Calculated gap between filled and empty levels and change in volume per atom for a set of point defects in crystals that contain oxygen

Tabulated are calculated gap between filled and empty levels and change in volume per atom (PBEsol, the unnamed code) for 10 point defects in crystals that contain oxygen.

| crystal | crystal structure | defect | gap between filled and empty levels (eV) | change in volume (%) |
|---|---|---|---|---|
| Ag2O3 | Fdd2 | In-doped, cell of 30 atoms | 0.425 | 0.56 |
| SiO2 | P4_12_12 | 25% Fe | 0.707 | -1.11 |
| CaSnO3 | R-3 | Se-doped, cell of 40 atoms | 2.243 | 3.40 |
| GeO2 | P4_12_12 | N-doped, cell of 24 atoms | 1.011 | 0.19 |
| SrTiO3 | I4/mcm | Ag-doped, cell of 40 atoms | 0.000 | 1.08 |
| InCuO2 | C2/m | Zn-doped, +0.75% biaxial strain in the (11-20) plane, cell of 36 atoms | 0.000 | 0.77 |
| Mg2ZnCdO4 | P4/mmm | N-doped, cell of 32 atoms | 0.000 | -0.35 |
| Mg2Zn5O7 | R3m | Ag-doped, cell of 42 atoms | 0.000 | 1.23 |
| MoO3 | P2_1/c | Y-doped, cell of 32 atoms | 0.000 | 8.28 |
| Li2PNO2 | Cmc2_1 | 25% C | 1.068 | 2.23 |

The gap between filled and empty levels appears unrelated to the change in volume per atom within this set.